## Films with (010) faces that contain antimony: electron affinity, surface energy, band gap and ionisation energy

The following table contains electron affinity, surface energy, band gap and ionisation energy for 19 films with (010) faces that contain antimony. The values were calculated with VASP at the r2SCAN level.

| crystal | crystal structure | film | electron affinity (eV) | surface energy (J/m²) | band gap (eV) | ionisation energy (eV) |
|---|---|---|---|---|---|---|
| CdSb(010) | Pbca | 8.3 Å | 3.720 | 0.396 | 0.95 | 4.67 |
| AlIn4Sb5(010) | Cm | 9.1 Å | 3.796 | 0.462 | 1.06 | 4.86 |
| GaIn4Sb3As2(010) | Cm | 6.7 Å | 4.430 | 0.490 | 0.49 | 4.92 |
| GaIn2Sb3(010) | Imm2 | 6.8 Å | 4.454 | 0.512 | 0.22 | 4.68 |
| In3SbAsP(010) | Imm2 | 8.9 Å | 3.999 | 0.515 | 0.91 | 4.90 |
| GaIn3Sb2As2(010) | Cm | 6.6 Å | 4.430 | 0.537 | 0.54 | 4.97 |
| Ga2InSb3(010) | Imm2 | 6.7 Å | 4.615 | 0.543 | 0.17 | 4.79 |
| Al2GaInSb2P2(010) | Cm | 6.2 Å | 4.380 | 0.547 | 0.79 | 5.17 |
| Ga4Sb3As(010) | Cm | 8.5 Å | 3.938 | 0.553 | 0.91 | 4.85 |
| Ga3Sb2P(010) | Imm2 | 18.7 Å | 4.210 | 0.564 | 0.51 | 4.72 |
| In5Sb2AsP2(010) | Cm | 6.5 Å | 4.428 | 0.573 | 0.66 | 5.09 |
| Al4GaSb5(010) | Imm2 | 10.9 Å | 4.175 | 0.655 | 0.81 | 4.98 |
| Al3Sb2As(010) | Imm2 | 19.1 Å | 4.231 | 0.655 | 0.91 | 5.14 |
| Al2GaSb3(010) | Imm2 | 19.6 Å | 4.044 | 0.677 | 0.87 | 4.92 |
| Al5GaSb6(010) | Cm | 6.6 Å | 4.779 | 0.694 | 0.28 | 5.06 |
| In3SbP2(010) | Imm2 | 6.4 Å | 4.407 | 0.716 | 0.32 | 4.73 |
| Al3Ga3Sb2As4(010) | Cm | 18.8 Å | 4.059 | 0.793 | 0.85 | 4.91 |
| Al5SbAs2P2(010) | Imm2 | 8.1 Å | 4.180 | 0.826 | 0.92 | 5.10 |
| B3SbAs2(010) | Imm2 | 10.5 Å | 4.651 | 1.616 | 0.20 | 4.85 |

Where the electron affinity is larger, the band gap is, as a rule, smaller. This tendency is not followed by Al3Sb2As(010) and Al4GaSb5(010). Although Al3Sb2As(010) has the larger electron affinity (4.231 eV against 4.175 eV), its band gap is larger (0.91 eV against 0.81 eV).

The tendency is likewise not followed by Al5SbAs2P2(010) and Al2GaSb3(010). The larger electron affinity is found for Al5SbAs2P2(010) (4.180 eV, compared with 4.044 eV for Al2GaSb3(010)), while the band gap of Al5SbAs2P2(010), 0.92 eV, is larger than that of Al2GaSb3(010), 0.87 eV. A close match in the electron affinity is found between Al2GaInSb2P2(010) and In3SbP2(010) (4.380 eV and 4.407 eV). Their band gaps, 0.79 eV and 0.32 eV, are clearly apart. The largest electron affinity in the table is found for Al5GaSb6(010) (4.779 eV), the smallest for CdSb(010) (3.720 eV).